The table lists elastic constant C13, bulk modulus, volume per atom and density for 6 crystals of space group P4/mmm. All values were calculated with optB88-vdW in CP2K 2026.2.

```
crystal  C13 (GPa)  bulk modulus (GPa)  volume per atom (Å³)  density (g/cm³)
TaVC2        116.8               307.8                10.261           10.353
TiTaC2       125.4               291.9                10.713            9.797
SnPbTeS        9.1                42.8                31.523            6.394
KCuF2         31.3                52.5                15.396            3.792
HfTiC2       104.9               239.1                11.456            9.073
HfTiCN       113.7               259.9                10.961            9.559
```

For TiTaC2, the elastic constant C13 is 125.4 GPa. No other crystal in the table reaches this value. At the other end, SnPbTeS has the lowest elastic constant C13, 9.1 GPa. Sorting by elastic constant C13 gives a rough picture of the bulk modulus. Crystals with a higher elastic constant C13 mostly also have a higher bulk modulus. Compare TiTaC2 with TaVC2. The elastic constant C13 is 125.4 GPa for TiTaC2 and 116.8 GPa for TaVC2, so it is higher for TiTaC2. The bulk modulus is 291.9 GPa for TiTaC2 and 307.8 GPa for TaVC2, which is lower for TiTaC2.